**Calculated shear modulus and elastic constant C33: crystals of 5 elements**

What the table holds is the shear modulus and elastic constant C33 of 15 crystals of 5 elements, and every value comes from a PET-OMAD-S calculation run in UPET 0.3.1.

| crystal | structure | shear modulus (GPa) | C33 (GPa) |
|---|---|---|---|
| ZrCuAgHgS4 | I-4 | 13.7 | 78.7 |
| HfCuAgHgS4 | I-4 | 14.9 | 79.2 |
| ZnCd3Hg2Se5S | P3m1 | 15.0 | 94.2 |
| CuAgHgPbS4 | I-4 | 15.9 | 68.6 |
| CuAgHgSnS4 | I-4 | 15.9 | 74.7 |
| Mg2Zn2Cd2Se5S | P3m1 | 16.7 | 94.8 |
| ZnCd2HgSe2S2 | R3m | 17.9 | 97.9 |
| Zn2CdHg3Se3S3 | P31m | 18.2 | 101.3 |
| Zn2CdHgSe2S2 | P3m1 | 20.6 | 109.3 |
| BaSrWMoO8 | I-4 | 27.4 | 88.0 |
| ZnCuAgSiS4 | I-4 | 28.0 | 107.6 |
| Mg2CdPI2Cl | P4/mmm | 31.1 | 100.7 |
| YScAl2Ga4N8 | I-4m2 | 60.7 | 215.9 |
| NaLiAsPN4 | I-4 | 62.4 | 121.1 |
| TaV2WCN3 | P3m1 | 210.5 | 718.4 |

Nothing in the table has a shear modulus above that of TaV2WCN3, 210.5 GPa, or below that of ZrCuAgHgS4, 13.7 GPa. As a rough rule in this table, a higher elastic constant C33 goes along with a higher shear modulus, with some exceptions. Not every pair fits. With 97.9 GPa, ZnCd2HgSe2S2 has a higher elastic constant C33 than BaSrWMoO8 (88.0 GPa), and still its shear modulus of 17.9 GPa is lower than that of BaSrWMoO8, 27.4 GPa.